# Table of mean nearest-neighbour distance and formation energy for crystals that contain phosphorus

Below are mean nearest-neighbour distance and formation energy of 9 crystals that contain phosphorus. All values were calculated in Quantum ESPRESSO with PBEsol.

```
crystal           mean nearest-neighbour distance (Å)  formation energy (eV/atom)
Si3Sn3P8 (P-6)                                  2.331                      0.1877
GaInAsP (Pmc2_1)                                2.425                     -0.2640
VGaP (P-62m)                                    2.449                     -0.2913
W3P (I-42m)                                     2.455                     -0.1893
GaTlAsP (Ima2)                                  2.466                     -0.0477
Ta2Nb3P5 (P-6m2)                                2.520                     -1.0691
BaPTe3 (P2_1/c)                                 2.640                     -0.6861
Li6AsP (P4/mmm)                                 2.681                     -0.4519
Ca6AsP2I3 (C2/m)                                2.951                     -1.5213
```

The mean nearest-neighbour distance is largest for Ca6AsP2I3 (2.951 Å) and smallest for Si3Sn3P8 (2.331 Å). Crystals with a larger mean nearest-neighbour distance mostly have a lower formation energy. The trend does not hold for GaTlAsP and GaInAsP. GaTlAsP has the larger mean nearest-neighbour distance, 2.466 Å against 2.425 Å, but its formation energy is higher, -0.0477 eV/atom against -0.2640 eV/atom.